Computed band gap, mean nearest-neighbour distance and density of selected crystals of space group Cmmm that contain oxygen

Below are the band gap, mean nearest-neighbour distance and density of 8 crystals of space group Cmmm that contain oxygen. None of these values is measured: each was calculated with HSE06, using VASP.

```
crystal    band gap (eV)  mean nearest-neighbour distance (Å)  density (g/cm³)
Zn2PbO4            1.489                               1.9818            7.575
Ba4TiRuO8          1.718                               2.1909            6.424
Zn2SnO4            2.483                               1.9648            6.303
Zn2GeO4            2.933                               1.8869            6.056
ZrTi2SiO8          3.505                               1.8770            4.650
KTaO3              3.566                               2.1309            6.645
ZrHfTi2O8          3.747                               1.9816            5.976
Zn2SiO4            3.780                               1.8125            5.475
```

If the crystals are compared in pairs, the one with the higher density usually also has the larger mean nearest-neighbour distance. Compare Zn2PbO4 with Ba4TiRuO8: Zn2PbO4 has the higher density (7.575 g/cm³ against 6.424 g/cm³) but the smaller mean nearest-neighbour distance (1.9818 Å against 2.1909 Å).